### Computed values of volume per atom, density of states near the Fermi level and formation energy for crystals of space group P-6m2

This table holds calculated volume per atom, density of states near the Fermi level and formation energy for 10 crystals of space group P-6m2. I ran the calculations in GPAW at the PBEsol level. I did not calculate the mean atomic mass. It follows directly from the formula of each crystal.

| crystal | mean atomic mass (u) | volume per atom (Å³) | DOS within 0.2 eV of the Fermi level (states/eV per atom) | formation energy (eV/atom) |
|---|---|---|---|---|
| Al2Co3Ni3 | 50.86 | 11.0 | 1.2 | −0.2900 |
| ZnCo3NiCu3 | 61.44 | 11.1 | 0.8 | 0.0732 |
| InCu6Sn | 76.85 | 13.8 | 0.3 | −0.0298 |
| InCo4Bi | 93.26 | 14.0 | 1.7 | 0.3767 |
| Zn3Ga2Ag3 | 82.40 | 15.6 | 0.2 | −0.0344 |
| CuPd2Sn | 98.77 | 17.6 | 0.4 | −0.1390 |
| Y2InAs3 | 86.23 | 23.9 | 0.2 | −0.8986 |
| Lu2Sc2Si3 | 74.87 | 24.3 | 0.7 | −0.3379 |
| Sc2AlBi3 | 123.97 | 26.6 | 0.4 | −0.3342 |
| NaSn2AsBr2 | 82.52 | 27.5 | 0.1 | −0.7350 |

Where the volume per atom is larger, the formation energy tends to be lower. The tendency does not hold for InCo4Bi and Al2Co3Ni3. The volume per atom of InCo4Bi is larger (14.0 Å³ against 11.0 Å³), but its formation energy (0.3767 eV/atom) is higher than that of Al2Co3Ni3 (−0.2900 eV/atom). The tendency likewise fails for Sc2AlBi3 and Y2InAs3. With 26.6 Å³, Sc2AlBi3 has the larger volume per atom of the two (Y2InAs3: 23.9 Å³), and still its formation energy of −0.3342 eV/atom is higher than the −0.8986 eV/atom of Y2InAs3. The crystals Y2InAs3 and Lu2Sc2Si3 have nearly the same volume per atom (23.9 Å³ and 24.3 Å³), but their formation energy differs clearly: −0.8986 eV/atom against −0.3379 eV/atom. Averaged over the 3 crystals that contain cobalt, the volume per atom is 12.0 Å³. For the rest it is 21.3 Å³.